## Calculated densities of states near the Fermi level for crystals that contain mercury

This table lists the densities of states near the Fermi level of 12 crystals that contain mercury, as calculated with PBE in Quantum ESPRESSO. Relaxation of the structures had been done with PBEsol in advance. The mean atomic mass is not a calculated result but follows from the formula.

```
crystal                    DOS within 0.2 eV of the Fermi level (states/eV per atom)  mean atomic mass (u)
KHgCl3 (cubic perovskite)                                                       0.09                 69.21
MgHgS2 (P4/mmm)                                                                 0.21                 72.25
Ba2CuHgO4 (P4/mmm)                                                              0.09                 75.35
Zn4HgAs3 (P4/mmm)                                                               0.29                 85.86
LiAl2Hg2 (P4/nmm)                                                               0.41                 92.42
SrHg2CO (P3m1)                                                                  0.23                103.36
LiHg (R-3m)                                                                     0.32                103.77
MgHg3Te3Se (P4/mmm)                                                             0.45                135.98
Hg2TeS (Ima2)                                                                   0.39                140.21
Hg3PbTe3Se (P4/mmm)                                                             0.47                158.84
Sr2InTlHg4 (R-3m)                                                               0.48                162.10
HgTe (rock salt)                                                                0.56                164.09
```

Density of states near the Fermi level averages 0.47 states/eV per atom among the 4 crystals that contain tellurium and 0.27 states/eV per atom among the others. In most cases, the crystals whose mean atomic mass is higher also have a higher density of states near the Fermi level. LiHg and LiAl2Hg2 go against this tendency. The mean atomic mass of LiHg is higher (103.77 u against 92.42 u), but its density of states near the Fermi level is lower (0.32 states/eV per atom against 0.41 states/eV per atom).